**Crystals that contain indium: minimum optical phonon frequency, elastic constant C12 and mean nearest-neighbour distance**

Calculated values of minimum optical phonon frequency, elastic constant C12 and mean nearest-neighbour distance are given below for 9 crystals that contain indium. All were obtained with PBE using the unnamed plane-wave code.

| crystal | structure | min. optical phonon at Γ (cm⁻¹) | C12 (GPa) | mean nearest-neighbour distance (Å) |
|---|---|---|---|---|
| ScZn4InO7 | P6_3/mmc | 27.3 | 125.05 | 2.01 |
| ScIn3C3 | P6_3/mmc | 36.0 | 103.04 | 2.29 |
| GaInCu2O4 | P-3m1 | 44.0 | 78.71 | 1.92 |
| GaIn4P5 | I-4m2 | 53.6 | 24.92 | 2.53 |
| Al3GaIn2N6 | P3m1 | 57.3 | 102.80 | 1.95 |
| ZnInTlO4 | R3m | 59.5 | 118.25 | 2.10 |
| In2SbP | R-3m | 69.4 | 45.70 | 2.86 |
| ScInN2 | P4/nmm | 111.6 | 63.37 | 2.25 |
| LuGaIn2O6 | R3 | 114.2 | 138.77 | 2.08 |

Of all entries, the minimum optical phonon frequency is highest for LuGaIn2O6 (114.2 cm⁻¹) and lowest for ScZn4InO7 (27.3 cm⁻¹). No clear relation between the mean nearest-neighbour distance and the minimum optical phonon frequency is apparent in this table. The minimum optical phonon frequency is 59.5 cm⁻¹ for ZnInTlO4 and 114.2 cm⁻¹ for LuGaIn2O6, a clear difference, even though the mean nearest-neighbour distance is almost the same (2.10 Å and 2.08 Å).